Calculations with LDA (VWN) in FLEUR supplied the band gaps shown here for 11 crystals that contain chlorine. Relaxation of the structures had been done with PBE ahead of these runs. Unlike the other columns, the mean atomic mass comes directly from the formula, not from calculation.

| crystal | structure | band gap (eV) | mean atomic mass (u) |
|---|---|---|---|
| LaTaP2Cl2 | R-3m | 0.0 | 75.5 |
| Li3AuCl4 | I4/mmm | 0.0 | 44.9 |
| Ag2BrCl | P4/mmm | 0.3 | 82.8 |
| CaPb2Cl6 | I4/mmm | 2.2 | 74.1 |
| CsCl | CsCl type | 4.6 | 84.2 |
| SrMgCl4 | R-3m | 3.5 | 42.3 |
| RbVCl3 | P6_3/mmc | 0.0 | 48.6 |
| K2BrCl | R-3m | 4.1 | 48.4 |
| SrCaCl4 | R-3m | 4.7 | 44.9 |
| LiAg3Cl4 | C2/m | 1.2 | 59.0 |
| MgCuPCl | Pmm2 | 0.0 | 38.6 |

No clear relation between mean atomic mass and band gap appears in this table. RbVCl3 and K2BrCl have nearly the same mean atomic mass (48.6 u and 48.4 u) but clearly different band gap: 0.0 eV against 4.1 eV.